Calculated with BLYP+D3 in SIESTA: band gap, effective electron mass, density and mean nearest-neighbour distance of 7 crystals of two elements. Compared with measurement, BLYP+D3 usually gives smaller band gaps.

<table>
<tr><th>crystal</th><th>band gap (eV)</th><th>electron mass (mₑ)</th><th>density (g/cm³)</th><th>mean nearest-neighbour distance (Å)</th></tr>
<tr><td>ZnS (P6_3mc)</td><td>2.30</td><td>0.17</td><td>4.119</td><td>2.3355</td></tr>
<tr><td>CdF2 (fluorite)</td><td>2.88</td><td>0.38</td><td>5.989</td><td>2.3837</td></tr>
<tr><td>MgS (P6_3mc)</td><td>3.68</td><td>0.26</td><td>2.034</td><td>2.4625</td></tr>
<tr><td>ZnSe (wurtzite)</td><td>1.36</td><td>0.10</td><td>5.131</td><td>2.4749</td></tr>
<tr><td>CdS (P6_3mc)</td><td>1.20</td><td>0.12</td><td>4.747</td><td>2.5409</td></tr>
<tr><td>MgSe (wurtzite)</td><td>2.95</td><td>0.20</td><td>3.281</td><td>2.5681</td></tr>
<tr><td>BaF2 (fluorite)</td><td>6.72</td><td>0.49</td><td>4.750</td><td>2.7100</td></tr>
</table>

Crystals with a larger band gap mostly have a larger effective electron mass as well. The tendency does not always hold. For MgS, the band gap is larger than for CdF2 (3.68 eV against 2.88 eV), and still its effective electron mass is smaller (0.26 mₑ against 0.38 mₑ).